Calculated maximum atomic spin moments of crystals of space group P3m1

We calculated the maximum atomic spin moments of 8 crystals of space group P3m1 with PBE, using CP2K, and list them in the following table. The structures had been relaxed with PBE+D3(BJ) before these calculations. The mean atomic mass is taken from the formulas. It is not an output of the calculations.

| crystal | max. spin moment of an atom (μB) | mean atomic mass (u) |
|---|---|---|
| NbReSe3S | 0.27 | 91.35 |
| V2SeS3 | 0.56 | 46.17 |
| Re2Te3Se | 0.53 | 139.03 |
| V2Mo2SeS7 | 1.03 | 49.76 |
| VMo3Se3S5 | 0.93 | 61.33 |
| ReW2MoSe8 | 0.33 | 106.80 |
| VSn4SeS9 | 1.57 | 59.55 |
| TiReSe2S2 | 0.44 | 76.02 |

The mean atomic mass is usually lower where the maximum atomic spin moment is larger. Compared with NbReSe3S, Re2Te3Se has a larger maximum atomic spin moment (0.53 μB versus 0.27 μB) and yet a higher mean atomic mass (139.03 u versus 91.35 u).

The comparison of VSn4SeS9 with V2SeS3 also runs against the tendency. VSn4SeS9 has a larger maximum atomic spin moment, 1.57 μB compared with 0.56 μB, while its mean atomic mass, 59.55 u, is higher than that of V2SeS3, 46.17 u. Values of maximum atomic spin moment range from 0.27 μB for NbReSe3S to 1.57 μB for VSn4SeS9.